### Computed elastic constant C44, mean nearest-neighbour distance and elastic constant C12 for crystals of space group R-3m

The table lists the elastic constant C44, mean nearest-neighbour distance and elastic constant C12 of 11 crystals of space group R-3m, calculated with PET-OMAD-S in UPET.

```
crystal     C44 (GPa)  mean nearest-neighbour distance (Å)  C12 (GPa)
YTlS2           28.25                                2.839      26.66
Ta2Nb3C5       182.54                                2.216     174.90
Li4Au            2.16                                2.777      32.19
YCuO2           36.25                                1.919      56.85
In4BSb4As       31.95                                2.805      56.09
RbKH2            8.85                                2.870       5.13
SrNiF6          28.10                                1.890      45.56
Zn2GaIn3O8      59.49                                2.040     115.54
Sr2CdHg4Sn       8.10                                3.144      34.46
AlAuTe2         32.98                                2.852      55.85
Al2Cu5Ag        30.45                                2.484      97.09
```

Across the table, a higher elastic constant C44 and a higher elastic constant C12 generally occur together. Exceptions exist. One is YTlS2, whose elastic constant C44 of 28.25 GPa is higher than the 8.10 GPa of Sr2CdHg4Sn, while its elastic constant C12 of 26.66 GPa is lower than the 34.46 GPa of Sr2CdHg4Sn. The highest elastic constant C12 in the table belongs to Ta2Nb3C5 (174.90 GPa), the lowest elastic constant C12 to RbKH2 (5.13 GPa).